# Crystals of space group Pm-3m: density and volume per atom

We calculate the density and volume per atom of 12 crystals of space group Pm-3m with PBE, using VASP, and collect the results in the table below. The calculations do not produce the mean atomic mass, which follows from the chemical formula.

```
crystal  mean atomic mass (u)  density (g/cm³)  volume per atom (Å³)
YB7                        21             2.76                 12.38
Cd3AgS4                    72             5.87                 20.29
Na3CuBi                    68             2.68                 42.30
Lu3F2                     113             8.12                 23.02
Ta4Cu                     157            13.26                 19.72
NbBe3As                    39             4.50                 14.39
Ti3Al2                     40             3.21                 20.44
Gd                        157             7.53                 34.70
AlFe3B                     41             6.31                 10.81
K4I3Br                     77             2.88                 44.44
Ru4Sn                     105             8.28                 20.99
Ca3BF                      30             1.75                 28.48
```

The data show a broad trend in which the density is higher where the mean atomic mass is higher. Na3CuBi departs from this trend: its mean atomic mass is higher than that of NbBe3As (68 u against 39 u), yet its density is lower (2.68 g/cm³ against 4.50 g/cm³). Although the atoms of Na3CuBi are heavier, it is the less dense of the two because they take up more room, with a volume per atom of 42.30 Å³ against 14.39 Å³ for NbBe3As. Since density is the mean atomic mass divided by the volume per atom, this difference in volume accounts for the result.